Below are 9 gallium vacancies. Their maximum atomic spin moment and maximum gap near the Fermi level come from HSE06 calculations carried out in VASP. All structures were taken after a relaxation with PBEsol.

| crystal | crystal structure | defect | max. spin moment of an atom (μB) | max. gap near the Fermi level (eV) |
|---|---|---|---|---|
| ScZnGaO4 | R3m | Ga vacancy, cell of 27 atoms | 0.40 | 3.3 |
| GaSe | – | Ga vacancy, sheet, cell of 31 atoms | 0.14 | 1.6 |
| GaAlP2 | Cm | Ga vacancy (site 2 of 2), cell of 31 atoms | 0.29 | 1.3 |
| GaAlN2 | P3m1 | Ga vacancy (site 2 of 2), cell of 31 atoms | 0.51 | 1.1 |
| Al3Ga2InP6 | Cm | Ga vacancy (site 1 of 2), cell of 23 atoms | 0.25 | 1.0 |
| GaAs | zinc blende | Ga vacancy, cell of 53 atoms | 0.25 | 0.8 |
| AlGaInN3 | P3m1 | Ga vacancy (site 1 of 2), cell of 35 atoms | 0.48 | 0.7 |
| Al2Ga2InAs5 | R3m | Ga vacancy (site 2 of 2), cell of 29 atoms | 0.17 | 0.5 |
| Al3Ga2InN6 | P3m1 | Ga vacancy (site 1 of 2), cell of 35 atoms | 0.60 | 0.4 |

The Ga vacancy in ScZnGaO4 has the largest maximum gap near the Fermi level in the table, 3.3 eV, and the Ga vacancy in Al3Ga2InN6 the smallest, 0.4 eV. In this table, the maximum atomic spin moment and the maximum gap near the Fermi level show no clear relation. Of the crystals listed, 6 contain aluminium. Their mean maximum gap near the Fermi level is 0.8 eV, compared with 1.9 eV for the others.